**Table of lattice parameter a and density: crystals of space group R3m that contain arsenic**

This table holds calculated lattice parameter a and density for 8 crystals of space group R3m that contain arsenic. The method was PBE+D3(BJ), and the program was CP2K. The mean atomic mass is not a calculated result but follows from the formula.

| crystal | a (Å) | mean atomic mass (u) | density (g/cm³) |
|---|---|---|---|
| Ga3Sb2As4P | 3.964 | 78.3 | 4.919 |
| In2AsP | 4.257 | 83.9 | 5.103 |
| AlIn3As4 | 4.255 | 83.9 | 5.119 |
| Ga2In3As4P | 4.183 | 81.5 | 5.210 |
| Ga2In5SbAs6 | 4.293 | 91.8 | 5.419 |
| Ga2In5As6N | 4.141 | 84.1 | 5.523 |
| InBAsN | 3.474 | 53.6 | 5.914 |
| Ga3In2Bi2As3 | 4.286 | 108.2 | 6.208 |

Broadly, lattice parameter a rises with mean atomic mass. The tendency fails for Ga2In5As6N and In2AsP: mean atomic mass 84.1 u against 83.9 u, lattice parameter a 4.141 Å against 4.257 Å. The crystal with the higher mean atomic mass, Ga2In5As6N, has the smaller lattice parameter a.